**Electron affinity, band gap and ionisation energy of films that contain sulfur**

I used GPAW with PBEsol+D3 to calculate the electron affinity, band gap and ionisation energy of 6 films that contain sulfur, and the table lists the results. Before these calculations, I relaxed the crystal structures with r2SCAN.

| crystal | crystal structure | film | electron affinity (eV) | band gap (eV) | ionisation energy (eV) |
|---|---|---|---|---|---|
| GaInS3(11-20) | R3c | 9.5 Å | 5.3 | 1.026 | 6.32 |
| ZnHgTeS(11-20) | P3m1 | 8.6 Å | 4.4 | 1.209 | 5.58 |
| Cd5SeS4(100) | Imm2 | 6.2 Å | 4.2 | 1.711 | 5.88 |
| MgBeHgS3(11-20) | P3m1 | 7.7 Å | 3.9 | 1.943 | 5.85 |
| BaCSNCl(010) | P2_1/m | 7.0 Å | 1.6 | 3.791 | 5.44 |
| BeS(10-10) | wurtzite | 11.8 Å | 1.5 | 4.729 | 6.27 |

GaInS3(11-20) has the largest electron affinity in the table, at 5.3 eV, while BeS(10-10) has the smallest, at 1.5 eV. Sorted by band gap, the crystals stand in exactly the reverse of their order by electron affinity.